**Band gaps of crystals that contain zinc**

This table contains calculated values of band gaps for 10 crystals that contain zinc. The calculations used WC and were carried out in FLEUR. The crystal structures were relaxed beforehand with PBEsol. The mean atomic mass is not a calculated result. It follows directly from the chemical formula.

| crystal | structure | band gap (eV) | mean atomic mass (u) |
|---|---|---|---|
| Na2ZnSnO4 | C2/m | 1.659 | 36.76 |
| ZnSiN2 | R-3m | 2.239 | 30.37 |
| EuZn2AsP | P3m1 | 0.000 | 77.72 |
| MgZnO2 | R-3m | 2.592 | 30.42 |
| LaZn2Re | P4/mmm | 0.000 | 113.97 |
| Ca2ZnN2 | I4/mmm | 0.667 | 34.71 |
| NaZn3 | Cu3Au type | 0.000 | 54.78 |
| MgZn3O4 | Pmm2 | 1.156 | 35.56 |
| Mg3ZnO4 | P4/mmm | 2.597 | 25.29 |
| Zn3AlRh4 | Im-3m | 0.000 | 79.35 |

In general, where the band gap is larger, the mean atomic mass is lower. The tendency does not hold for Na2ZnSnO4 compared with Ca2ZnN2. Although the band gap of Na2ZnSnO4 is larger (1.659 eV against 0.667 eV), its mean atomic mass, 36.76 u, is higher than the 34.71 u of Ca2ZnN2.